The table below lists the Poisson's ratio, transverse speed of sound, estimated Vickers hardness and density of 7 crystals that contain gallium, all of which were calculated with PET-OMat-S in UPET.

| crystal | Poisson's ratio | transverse speed of sound (km/s) | estimated Vickers hardness (GPa) | density (g/cm³) |
|---|---|---|---|---|
| GaIn3Sb4 (R3m) | 0.30 | 1.839 | 3 | 5.35 |
| Ga3In4As7 (R3m) | 0.27 | 2.321 | 4 | 5.21 |
| Ga3In3SbAsP4 (Pm) | 0.26 | 2.624 | 5 | 4.74 |
| Al3GaSb3As (Amm2) | 0.26 | 2.628 | 4 | 4.29 |
| AlGa5Sb6 (R3) | 0.24 | 2.325 | 4 | 5.09 |
| AlGa5Sb4As2 (Cm) | 0.24 | 2.474 | 5 | 5.03 |
| Al5Ga2N7 (R3m) | 0.24 | 5.421 | 18 | 4.03 |

Without a single exception, the crystals fall in opposite sequences when they are ranked by transverse speed of sound and by density. Of all the entries, GaIn3Sb4 shows the highest density, namely 5.35 g/cm³, and Al5Ga2N7 the lowest, namely 4.03 g/cm³. The 3 crystals that contain indium have a mean density of 5.10 g/cm³, against 4.61 g/cm³ for the remaining ones.